The table lists the minimum direct gap and mean nearest-neighbour distance of 11 crystals that contain scandium, calculated with PBE+D3(BJ) in the unnamed plane-wave code. The column of mean atomic mass is derived from the formula and is not a result of the calculations.

| crystal | structure | minimum direct gap (eV) | mean nearest-neighbour distance (Å) | mean atomic mass (u) |
|---|---|---|---|---|
| ScSbTe3 | P3m1 | 0.92 | 2.83 | 109.90 |
| ScInTe3 | P3m1 | 0.54 | 2.80 | 108.52 |
| Sc2Bi2Te3Se3 | Cm | 0.41 | 2.80 | 112.76 |
| ScSbSe3 | Pnma | 1.06 | 2.68 | 80.73 |
| Sc2TeSeS | R3m | 1.32 | 2.63 | 65.71 |
| ScInSe3 | P3m1 | 1.22 | 2.59 | 79.34 |
| ScCuCl4 | P2/m | 0.51 | 2.48 | 41.72 |
| ScInS3 | P3m1 | 1.69 | 2.46 | 51.19 |
| ScNbS4 | I-4 | 1.98 | 2.31 | 44.35 |
| Sc2O3 | Fdd2 | 2.95 | 2.06 | 27.58 |
| ScGaN2 | P-4m2 | 2.78 | 2.01 | 35.67 |

Highest value of minimum direct gap: Sc2O3, 2.95 eV. Lowest value: Sc2Bi2Te3Se3, 0.41 eV. The minimum direct gap tends to fall as the mean nearest-neighbour distance rises.

Compare ScSbSe3 with ScCuCl4: the mean nearest-neighbour distance is 2.68 Å and 2.48 Å, so ScSbSe3 has the larger mean nearest-neighbour distance. The minimum direct gap of ScSbSe3 (1.06 eV) is nevertheless larger than that of ScCuCl4 (0.51 eV). Compare ScCuCl4 and ScInS3: mean nearest-neighbour distance 2.48 Å and 2.46 Å, minimum direct gap 0.51 eV and 1.69 eV. The first pair is close, the second is not.